The table below lists effective electron mass and elastic constant C33 for 11 crystals of space group I-4, calculated with GFN1-xTB in tblite 0.8.0.

```json
[
  {"crystal": "Si4Ge5Sn", "electron mass (mₑ)": 0.319, "C33 (GPa)": 112.66},
  {"crystal": "Si4PbC5", "electron mass (mₑ)": 0.414, "C33 (GPa)": 295.11},
  {"crystal": "Si4GePbN8", "electron mass (mₑ)": 0.851, "C33 (GPa)": 238.57},
  {"crystal": "Si5SnN8", "electron mass (mₑ)": 0.913, "C33 (GPa)": 242.39},
  {"crystal": "Si5PbN8", "electron mass (mₑ)": 0.936, "C33 (GPa)": 260.91},
  {"crystal": "Si5CN8", "electron mass (mₑ)": 1.000, "C33 (GPa)": 361.82},
  {"crystal": "TiSi5N8", "electron mass (mₑ)": 3.921, "C33 (GPa)": 274.85},
  {"crystal": "TiSi4GeN8", "electron mass (mₑ)": 4.061, "C33 (GPa)": 253.92},
  {"crystal": "ZrSi4GeN8", "electron mass (mₑ)": 4.130, "C33 (GPa)": 199.22},
  {"crystal": "ZrSi5N8", "electron mass (mₑ)": 4.133, "C33 (GPa)": 241.89},
  {"crystal": "HfSi5N8", "electron mass (mₑ)": 4.352, "C33 (GPa)": 246.48}
]
```

In this table I see no clear relation between effective electron mass and elastic constant C33. For TiSi5N8 274.85 GPa, ZrSi5N8 241.89 GPa, HfSi5N8 246.48 GPa, only one element changes, moving down a group, but the elastic constant C33 does not follow a single direction. Of all entries, Si5CN8 shows the highest elastic constant C33 (361.82 GPa) and Si4Ge5Sn the lowest (112.66 GPa). The mean elastic constant C33 is 201.09 GPa for the 4 crystals that contain germanium and 274.78 GPa for the rest.